Table: change in volume per atom, distance to the site's neighbours and substitution energy of lead-doped crystals that contain antimony

We look at 20 lead-doped crystals that contain antimony. Their change in volume per atom, distance to the site's neighbours and substitution energy were calculated with MACE-MPA-0. The code was MACE 0.3.16.

```
crystal,crystal structure,defect,change in volume (%),mean distance to neighbours (Å),substitution energy (eV)
AgSbTe2,R-3m,"Pb-doped, cell of 28 atoms",2.862,3.182,-0.2
Pt2Bi3Sb,R-3,"Pb-doped, cell of 24 atoms",0.834,2.940,0.4
Zr2Rh2BiSb,R3m,"Pb-doped, cell of 24 atoms",-0.041,2.795,0.5
AlIn2Sb3,I-4m2,"Pb-doped, cell of 30 atoms",2.186,2.999,0.6
In2SbP,R3m,"Pb-doped, cell of 28 atoms",1.577,2.931,0.6
AlIn4Sb5,Cm,"Pb-doped, cell of 30 atoms",0.948,2.983,0.6
AlGa2In3Sb6,P3m1,"Pb-doped, cell of 36 atoms",0.772,2.946,0.7
Al4GaSb4P,R3m,"Pb-doped, cell of 40 atoms",2.278,2.876,0.7
Al2In3Sb4As,Cm,"Pb-doped, cell of 30 atoms",1.010,2.922,0.7
GaInSb2,R3m,"Pb-doped, cell of 32 atoms",0.862,2.934,0.7
In3Sb2As,P3m1,"Pb-doped, cell of 24 atoms",1.199,2.908,0.7
Al2Ga3InSb6,P31m,"Pb-doped, cell of 36 atoms",1.710,2.937,0.8
GaSb,zinc blende,"Pb-doped, cell of 32 atoms",1.863,2.924,0.8
Al2Ga3Sb5,R3m,"Pb-doped, cell of 30 atoms",2.003,2.925,0.8
GaInSbAs,Pmm2,"Pb-doped, cell of 32 atoms",2.213,2.881,0.8
Hf3Sb,P6_3/mmc,"Pb-doped, cell of 24 atoms",0.797,3.146,1.0
AlGa3Sb2As2,P-4m2,"Pb-doped, cell of 32 atoms",1.873,2.893,1.0
AlGaSbAs,Pmm2,"Pb-doped, cell of 32 atoms",2.141,2.831,1.0
Al3BiSbAs,P3m1,"Pb-doped, cell of 24 atoms",2.752,2.840,1.1
Ti3Sb,Pm-3n,"Pb-doped, cell of 32 atoms",0.766,2.943,1.3
```

Pb-doped AgSbTe2 has the largest change in volume per atom, at 2.862 %. Pb-doped Zr2Rh2BiSb has the smallest, at -0.041 %. Distance to the site's neighbours does not tell us much about change in volume per atom here. There is no clear pattern. Compare Pb-doped Pt2Bi3Sb and Pb-doped Al2Ga3Sb5. The distance to the site's neighbours is almost equal (2.940 Å, 2.925 Å). The change in volume per atom is not (0.834 %, 2.003 %).